The mean nearest-neighbour distance and density of states near the Fermi level in this table were calculated for 18 crystals of space group P-6m2 with LDA. The calculations were run in CP2K. Whether each of these crystals can actually be made is not decided by such calculations, and some exist only on paper.

```
crystal,mean nearest-neighbour distance (Å),DOS within 0.2 eV of the Fermi level (states/eV per atom)
MoAsBr,2.59,0.90
In2B2AsN3,1.85,0.29
MoPBr,2.52,0.84
Mn2AsP,2.35,0.71
Mn2SbAs,2.53,0.55
Mg2MoN2Cl,2.17,0.34
Ti4AlSiC2,2.24,0.37
VAsSe4,2.55,0.46
CdSiN2,1.93,0.40
YSbTe4,3.04,0.58
Ti4AlPbC2,2.29,0.33
Mg2MoN2F,2.00,0.28
AlInSn4N2,2.56,0.37
V2SiP2S2,2.30,0.45
Ga2PN,2.10,0.05
MoSbBr,2.70,1.03
Mo2SbP,2.50,0.58
MoBiBr,2.75,1.11
```

As a rule, though with some exceptions, the crystals with the larger mean nearest-neighbour distances also have the higher densities of states near the Fermi level. AlInSn4N2 goes against this trend. Its mean nearest-neighbour distance is larger than that of Mn2AsP, 2.56 Å against 2.35 Å. Yet its density of states near the Fermi level is lower, 0.37 states/eV per atom against 0.71 states/eV per atom. The tendency is broken again by Ti4AlPbC2 and CdSiN2. With 2.29 Å, the mean nearest-neighbour distance of Ti4AlPbC2 is larger than the 1.93 Å of CdSiN2, whereas its density of states near the Fermi level is lower, at 0.33 states/eV per atom compared with 0.40 states/eV per atom. Among the 4 crystals that contain bromine, the density of states near the Fermi level averages 0.97 states/eV per atom, while the others average 0.41 states/eV per atom. Although their mean nearest-neighbour distances are close (2.59 Å for MoAsBr, 2.55 Å for VAsSe4), the densities of states near the Fermi level of MoAsBr and VAsSe4 differ clearly: 0.90 states/eV per atom against 0.46 states/eV per atom. Moving one element down its group gives the series MoPBr 0.84 states/eV per atom, MoAsBr 0.90 states/eV per atom, MoSbBr 1.03 states/eV per atom, MoBiBr 1.11 states/eV per atom, and along it the density of states near the Fermi level grows with each step.